For 18 point defects in crystals that contain germanium I calculated the substitution energy, distance to the site's neighbours and change in volume per atom with PET-MAD-S 1.6, using UPET 0.3.1, and collected the results below.

| crystal | crystal structure | defect | substitution energy (eV) | mean distance to neighbours (Å) | change in volume (%) |
|---|---|---|---|---|---|
| Si4Ge3C | Amm2 | P-doped, cell of 32 atoms | -0.596 | 2.289 | -1.26 |
| Si4GeC3 | Amm2 | P-doped, cell of 32 atoms | -1.929 | 2.172 | -1.19 |
| Si2Ge5Sn | P3m1 | As-doped, cell of 32 atoms | 0.040 | 2.504 | -1.09 |
| CdCu2GeTe4 | C2 | P-doped, +0.75% biaxial strain in the (110) plane, cell of 40 atoms | 0.739 | 2.351 | -1.03 |
| SiGe | zinc blende | P-doped, cell of 32 atoms | 0.122 | 2.341 | -0.89 |
| SrGaGeH | P3m1 | La-doped, cell of 36 atoms | -0.444 | 2.403 | -0.81 |
| Si3Ge | P-4m2 | As-doped, cell of 32 atoms | 0.138 | 2.430 | -0.11 |
| Pd5GeSn | P4/mmm | Cd-doped, cell of 28 atoms | 0.481 | 2.855 | -0.08 |
| Ni3IrSi3Ge | Pm | Ga-doped, cell of 32 atoms | 0.200 | 2.546 | 0.49 |
| Si2GeC | P3m1 | N-doped, cell of 48 atoms | -0.080 | 2.088 | 0.83 |
| RhGe | P2_13 | Sn-doped, cell of 32 atoms | 0.234 | 2.899 | 0.86 |
| SiGeO4 | Cmmm | B-doped, cell of 48 atoms | 5.452 | 1.972 | 1.19 |
| SiGe6 | R-3m | Sb-doped, cell of 42 atoms | 0.776 | 2.637 | 1.52 |
| Si4GeC5 | P3m1 | Sb-doped, cell of 40 atoms | 2.416 | 2.056 | 1.65 |
| Si7Ge3 | C2 | In-doped, cell of 30 atoms | 0.931 | 2.546 | 1.76 |
| Si6GeC | R3 | Sb-doped, cell of 32 atoms | 1.045 | 2.442 | 1.78 |
| SiGe2C3 | Cm | Sb-doped, cell of 36 atoms | 1.922 | 2.162 | 1.81 |
| TaGe2 | P6_222 | Sb-doped, cell of 27 atoms | 1.058 | 2.860 | 1.87 |

As a rule, though with exceptions, the substitution energy is higher where the change in volume per atom is larger. Compare N-doped Si2GeC and P-doped CdCu2GeTe4: N-doped Si2GeC has a change in volume per atom of 0.83 % and P-doped CdCu2GeTe4 one of -1.03 %, so N-doped Si2GeC has the larger change in volume per atom. Its substitution energy is lower, though: -0.080 eV for N-doped Si2GeC, 0.739 eV for P-doped CdCu2GeTe4. Sb-doped Si6GeC and B-doped SiGeO4 are another exception: Sb-doped Si6GeC has the larger change in volume per atom (1.78 % against 1.19 %), yet its substitution energy is lower (1.045 eV against 5.452 eV). The change in volume per atom runs from -1.26 % for P-doped Si4Ge3C up to 1.87 % for Sb-doped TaGe2. Defect energies are given for neutral defects, with atoms exchanged with the pure elements.